Computed maximum atomic spin moment and maximum gap near the Fermi level for a set of point defects in crystals that contain oxygen

The table below lists the maximum atomic spin moment and maximum gap near the Fermi level of 12 point defects in crystals that contain oxygen, calculated with HSE06 in VASP. The crystal structures were relaxed beforehand with PBEsol.

| crystal | crystal structure | defect | max. spin moment of an atom (μB) | max. gap near the Fermi level (eV) |
|---|---|---|---|---|
| NiO | R-3m | Li-doped, cell of 28 atoms | 1.647 | 4.0 |
| SiO2 | I-4m2 | 20% Bi | 0.208 | 3.9 |
| TiO2 | C2 | Cl-doped, cell of 24 atoms | 0.491 | 3.8 |
| LuScTa2O8 | P2 | W-doped, cell of 24 atoms | 0.756 | 3.2 |
| CaV2O6 | C2/m | W-doped, cell of 27 atoms | 0.528 | 3.2 |
| GeO2 | P3_221 | 16.7% Bi | 0.295 | 2.5 |
| BaTiO3 | P4mm | Ba vacancy, cell of 29 atoms | 0.413 | 2.3 |
| Cs3CuO | P6_3/mmc | Cl-doped, cell of 30 atoms | 0.009 | 2.0 |
| La2SO2 | P-3m1 | 25% As, +3% biaxial strain in the (0001) plane | 0.348 | 1.9 |
| MnO | R-3m | Ag-doped, −3.6% biaxial strain in the (0001) plane, cell of 28 atoms | 4.509 | 1.7 |
| Ag2BiO3 | Pc | Bi vacancy (site 2 of 2), cell of 23 atoms | 0.237 | 1.5 |
| MoO3 | P2_1/c | Rh-doped, cell of 32 atoms | 1.087 | 1.3 |

In terms of maximum gap near the Fermi level, the extremes are Li-doped NiO (4.0 eV) and Rh-doped MoO3 (1.3 eV). Sorting by maximum gap near the Fermi level does not bring the maximum atomic spin moment into any recognisable order.